Calculated values of the mean nearest-neighbour distance and density for 10 crystals that contain magnesium are collected in the table. The calculations used LDA+SOC in VASP 6.6.1.

| crystal | mean nearest-neighbour distance (Å) | density (g/cm³) |
|---|---|---|
| MgPd3 (Cu3Au type) | 2.74 | 9.849 |
| MgSnBi2 (R3m) | 2.85 | 6.479 |
| MgTe (NiAs type) | 2.93 | 5.015 |
| MgSnSb2 (R3m) | 2.76 | 4.784 |
| MgCdSe2 (P3m1) | 2.57 | 4.637 |
| MgZnSe2 (P3m1) | 2.45 | 4.370 |
| MgSe (rock salt) | 2.70 | 4.361 |
| MgBeSe2 (P3m1) | 2.29 | 3.822 |
| MgSnP2 (R3m) | 2.47 | 3.481 |
| LiMgAs (half-Heusler) | 2.64 | 3.122 |

A higher density mostly goes with a larger mean nearest-neighbour distance in this table. Compare MgZnSe2 with LiMgAs. The density of MgZnSe2 is higher (4.370 g/cm³ against 3.122 g/cm³), while its mean nearest-neighbour distance is smaller (2.45 Å against 2.64 Å). A second exception involves MgPd3 and MgTe. MgPd3 has the higher density (9.849 g/cm³ against 5.015 g/cm³), yet its mean nearest-neighbour distance of 2.74 Å is smaller than the 2.93 Å found for MgTe. Of all the crystals listed, MgPd3 has the highest density (9.849 g/cm³) and LiMgAs the lowest (3.122 g/cm³).